## Formation energy and maximum atomic spin moment of crystals of three elements

What follows are the calculated formation energy and maximum atomic spin moment of 11 crystals of three elements. The method was PBE+U, and the program was VASP.

| crystal | structure | formation energy (eV/atom) | max. spin moment of an atom (μB) |
|---|---|---|---|
| CaV2F10 | C2 | -3.33 | 0.98 |
| Rb2V6O13 | C2/m | -2.44 | 1.24 |
| Cr2SO6 | P4_2/mnm | -1.78 | 2.85 |
| Mn6O7F5 | Cm | -2.25 | 3.91 |
| Li5Fe7O12 | C2 | -1.88 | 4.25 |
| LiFe3O4 | Ibam | -1.71 | 4.26 |
| Eu2FeO3 | C2/c | -2.49 | 6.74 |
| GdAg3P3 | Cmcm | -0.18 | 6.89 |
| GdPd3P | P4/nmm | -0.88 | 6.90 |
| GdRuGe | Pnma | -0.64 | 6.94 |
| Gd3Co3C | Fd-3m | -0.07 | 7.04 |

There is a clear tendency here. The formation energy is usually higher when the maximum atomic spin moment is larger. Compare Eu2FeO3 with Cr2SO6. The maximum atomic spin moment is 6.74 μB for Eu2FeO3 and 2.85 μB for Cr2SO6. The formation energy is -2.49 eV/atom for Eu2FeO3 and -1.78 eV/atom for Cr2SO6. So Eu2FeO3 has the larger maximum atomic spin moment but the lower formation energy. Crystals that contain gadolinium number 4 here. They have a mean maximum atomic spin moment of 6.94 μB, while the others have one of 3.46 μB. The maximum atomic spin moment is largest for Gd3Co3C (7.04 μB) and smallest for CaV2F10 (0.98 μB).